## Calculated maximum shift of a host atom and defect formation energy for hydrogen interstitials in crystals that contain oxygen

For 11 hydrogen interstitials in crystals that contain oxygen, maximum shift of a host atom and defect formation energy were calculated with PET-OMat-S in UPET 0.3.1, and the table gives the results.

| crystal | crystal structure | defect | max. shift of a host atom (Å) | defect formation energy (eV) |
|---|---|---|---|---|
| LiNbO3 | R-3 | H interstitial, cell of 41 atoms | 0.4 | 0.10 |
| SiGeO4 | Cmmm | H interstitial, cell of 25 atoms | 0.2 | 1.52 |
| RuO2 | P4_2/mnm | H interstitial, cell of 25 atoms | 0.3 | -0.02 |
| Ba2TiO4 | I4/mmm | H interstitial, cell of 36 atoms | 0.1 | 2.32 |
| GaBO3 | R-3c | H interstitial, cell of 41 atoms | 0.2 | 1.19 |
| BaTiSi3O9 | P-6c2 | H interstitial, cell of 29 atoms | 0.3 | 0.95 |
| CdAg2O4 | I4_1/amd | H interstitial, cell of 29 atoms | 0.4 | -1.28 |
| TaNbO5 | Pm | H interstitial, cell of 29 atoms | 0.0 | 2.40 |
| YTaSi2O8 | I-4m2 | H interstitial, cell of 37 atoms | 0.5 | 0.57 |
| IrO2 | P4_2/mnm | H interstitial, cell of 25 atoms | 0.3 | 0.18 |
| AlSi2O6 | C222 | H interstitial, cell of 37 atoms | 0.3 | -1.43 |

The H interstitial in TaNbO5 has the highest defect formation energy in the table, 2.40 eV. The lowest belongs to the H interstitial in AlSi2O6, with -1.43 eV. Maximum shift of a host atom and defect formation energy tend to move in opposite directions in this table. The tendency fails for the H interstitial in YTaSi2O8 and the H interstitial in AlSi2O6: maximum shift of a host atom 0.5 Å against 0.3 Å, defect formation energy 0.57 eV against -1.43 eV. The crystal with the larger maximum shift of a host atom, the H interstitial in YTaSi2O8, has the higher defect formation energy. Energies are given for neutral defects, with the pure elements as the source and sink of atoms.